**Point defects in crystals that contain tellurium: calculated distance to the site's neighbours, change in volume per atom and maximum gap near the Fermi level**

For 9 point defects in crystals that contain tellurium, the distance to the site's neighbours, change in volume per atom and maximum gap near the Fermi level were calculated with PBEsol using the unnamed code, and the results are given below.

```
crystal     crystal structure                      defect  mean distance to neighbours (Å)  change in volume (%)  max. gap near the Fermi level (eV)
GeTe2O6                P2_1/c                     4.17% F                             2.22                 2.105                                2.02
MgZn2Te2Se                 Cm                    16.7% Cl                             2.78                 1.872                                0.97
Sr4Te3S                 Pm-3m  Ba-doped, cell of 32 atoms                             3.31                 1.201                                1.67
Zn2TeSe                 P-4m2  Cl-doped, cell of 32 atoms                             2.63                 1.201                                0.87
ZnTe              zinc blende                     3.7% Ga                             2.71                 0.955                                0.85
NbAu3Te4                P-43m  Se-doped, cell of 32 atoms                             2.56                −0.575                                0.98
BeTe              zinc blende  Cl-doped, cell of 54 atoms                             2.49                −0.641                                1.66
ZnCd5Te5S                P3m1  Cu-doped, cell of 36 atoms                             2.47                −2.196                                0.40
CdTe                 wurtzite                    12.5% Ge                             2.62                −2.732                                0.34
```

The change in volume per atom generally follows the maximum gap near the Fermi level: a larger maximum gap near the Fermi level mostly comes with a larger change in volume per atom. The tendency does not hold for Cl-doped BeTe and Cl-doped Zn2TeSe. With 1.66 eV against 0.87 eV, Cl-doped BeTe leads in maximum gap near the Fermi level, while its change in volume per atom of −0.641 % is smaller than the 1.201 % of Cl-doped Zn2TeSe. In maximum gap near the Fermi level, MgZn2Te2Se with 16.7% Cl and Se-doped NbAu3Te4 are close, at 0.97 eV and 0.98 eV, yet in change in volume per atom they are well apart, at 1.872 % and −0.575 %. The largest maximum gap near the Fermi level in the table belongs to GeTe2O6 with 4.17% F (2.02 eV), the smallest to CdTe with 12.5% Ge (0.34 eV). The mean maximum gap near the Fermi level is 0.77 eV among the 4 crystals that contain zinc and 1.33 eV among the others.